### Computed maximum shift of a host atom and maximum atomic spin moment of selected point defects in crystals that contain cobalt

Table contents: maximum shift of a host atom and maximum atomic spin moment of 8 point defects in crystals that contain cobalt, from PBEsol calculations performed with VASP.

| crystal | crystal structure | defect | max. shift of a host atom (Å) | max. spin moment of an atom (μB) |
|---|---|---|---|---|
| K2CoSe2O6 | R-3m | O vacancy, cell of 32 atoms | 0.3 | 2.564 |
| Al2CoO4 | spinel | Co vacancy, cell of 27 atoms | 0.1 | 2.799 |
| ScInCo6N2 | P4/mmm | Co vacancy (site 2 of 3), cell of 39 atoms | 0.1 | 0.969 |
| Co | fcc | Co interstitial, cell of 28 atoms | 0.9 | 1.646 |
| Fe3Co2Ni | P4/mmm | Ni vacancy, cell of 23 atoms | 0.1 | 2.723 |
| Al7Co | P-6m2 | Al vacancy (site 1 of 4), cell of 31 atoms | 0.2 | 0.730 |
| CoMo15 | Pm-3m | Mo vacancy (site 2 of 4), cell of 31 atoms | 0.0 | 1.237 |
| AlCo | R-3m | Al vacancy, cell of 31 atoms | 0.1 | 0.808 |

The largest maximum atomic spin moment is found for the Co vacancy in Al2CoO4, the smallest maximum atomic spin moment for the Al vacancy in Al7Co. No clear relation between maximum shift of a host atom and maximum atomic spin moment is apparent in this set.